Table of net spin moments per atom for crystals that contain niobium

In this exercise we look at 9 crystals that contain niobium. Their net spin moments per atom were calculated with r2SCAN, using VASP, and are listed in the table. The crystal structures were relaxed beforehand with PBE+U, a different method from the one used for these values. Only the formula is needed for the mean atomic mass, so it does not depend on the calculations.

| crystal | mean atomic mass (u) | net moment per atom (μB) |
|---|---|---|
| MgNb2Cr2O9 (Cmc2_1) | 32.72 | 0.43 |
| LiNbNiO4 (P4_322) | 31.79 | 0.29 |
| NbFeCuO4 (P4_322) | 39.47 | 0.28 |
| Nb6MnTl2O18 (P-3m1) | 48.49 | 0.11 |
| Li4Nb3V5O16 (Cm) | 29.18 | 0.08 |
| LiNbCoO4 (P4_322) | 31.82 | 0.00 |
| Nb2V2Co2O9 (P-3c1) | 36.64 | 0.00 |
| Mg2Nb2Ni2O9 (P-3c1) | 33.05 | 0.00 |
| NbCo2OsO7 (Cc) | 46.64 | 0.00 |

For these crystals, the net spin moment per atom does not follow the mean atomic mass in any clear way. Similar mean atomic mass does not mean similar net spin moment per atom. For MgNb2Cr2O9 and Mg2Nb2Ni2O9 the mean atomic mass is 32.72 u and 33.05 u, the net spin moment per atom 0.43 μB and 0.00 μB. For the 3 crystals that contain cobalt, the net spin moment per atom averages 0.00 μB. The other crystals average 0.20 μB.